# Calculated minimum optical phonon frequency, elastic constant C11 and transverse speed of sound across crystals that contain sulfur

Here we have 14 crystals that contain sulfur. Their minimum optical phonon frequency, elastic constant C11 and transverse speed of sound were computed with r2SCAN, using VASP 6.6.1.

| crystal | structure | min. optical phonon at Γ (cm⁻¹) | C11 (GPa) | transverse speed of sound (km/s) |
|---|---|---|---|---|
| Pb2TeS | P4/mmm | -88.83 | 85 | 1.93 |
| Hg4TeSe2S | P3m1 | 15.23 | 66 | 1.31 |
| Be2Cd3Se4S | I-4m2 | 26.28 | 99 | 2.15 |
| HgPb2TeS2 | P3m1 | 28.04 | 63 | 1.03 |
| MgCd3Se2S2 | R3m | 28.77 | 83 | 1.91 |
| InAgS2 | I-42d | 30.93 | 71 | 1.76 |
| Mg2HgSeS2 | P3m1 | 31.61 | 85 | 2.01 |
| Cd2TeS | R3m | 33.24 | 66 | 1.70 |
| HgS | P3_221 | 35.79 | 29 | 1.22 |
| Mg3Be2Se4S | I-4m2 | 49.27 | 107 | 2.78 |
| MgS | P6_3mc | 66.12 | 92 | 3.22 |
| BaCu2S2 | I4/mmm | 77.60 | 142 | 2.42 |
| IrSbS | P2_13 | 109.57 | 317 | 3.08 |
| NbS | NiAs type | 146.69 | 266 | 3.98 |

On the whole, the elastic constant C11 follows the transverse speed of sound: a crystal with a higher transverse speed of sound usually has a higher elastic constant C11. The tendency does not hold for MgS and BaCu2S2. The transverse speed of sound is 3.22 km/s for MgS and 2.42 km/s for BaCu2S2, while the elastic constant C11 is 92 GPa and 142 GPa respectively, so the elastic constant C11 of MgS is lower. At one end of the elastic constant C11 range we find IrSbS with 317 GPa, and at the other end HgS with 29 GPa.

Negative numbers in this table are not errors. They stand for imaginary frequencies, and an imaginary frequency shows that the structure is not stable in the form given.